### Calculated minimum direct gap, effective electron mass and effective hole mass of crystals of four elements

This exercise uses 13 crystals of four elements. Their minimum direct gap, effective electron mass and effective hole mass come from calculations with PBE in SIESTA. The structures used here come from an earlier relaxation with LDA.

| crystal | structure | minimum direct gap (eV) | electron mass (mₑ) | hole mass (mₑ) |
|---|---|---|---|---|
| Ge2SnTe2Se | P3m1 | 0.3 | 0.17 | 0.1 |
| Zn2CdHg2Te5 | Cm | 0.6 | 0.05 | 0.1 |
| Zn5CdHg2Se8 | Pm | 0.7 | 0.08 | 0.2 |
| Zn5CdHg2Te8 | Pm | 0.8 | 0.07 | 0.2 |
| K5AuSbP | P6_3mc | 0.9 | 0.26 | 2.1 |
| ZrHfNi2Sn2 | R3m | 1.0 | 0.54 | 0.6 |
| AlGa4As3P2 | R3m | 1.2 | 0.11 | 0.2 |
| YSc3InN5 | Cm | 1.3 | 0.37 | 0.6 |
| LaSc2BiO6 | P-3m1 | 2.2 | 0.53 | 1.5 |
| ZrSnPb2O6 | R3m | 3.0 | 0.34 | 0.8 |
| ScAl2GaN4 | P3m1 | 3.0 | 0.88 | 0.9 |
| LaLuSc2O6 | P-3m1 | 3.1 | 0.92 | 2.0 |
| Cs2LiLuCl6 | R-3m | 5.2 | 1.21 | 1.6 |

Sort the crystals by effective electron mass. The minimum direct gap then mostly grows as well. So a larger effective electron mass tends to mean a larger minimum direct gap. The trend fails for Ge2SnTe2Se and Zn5CdHg2Te8. Their effective electron mass values are 0.17 mₑ and 0.07 mₑ. Their minimum direct gap values are 0.3 eV and 0.8 eV. The minimum direct gap of Ge2SnTe2Se is smaller, although its effective electron mass is larger.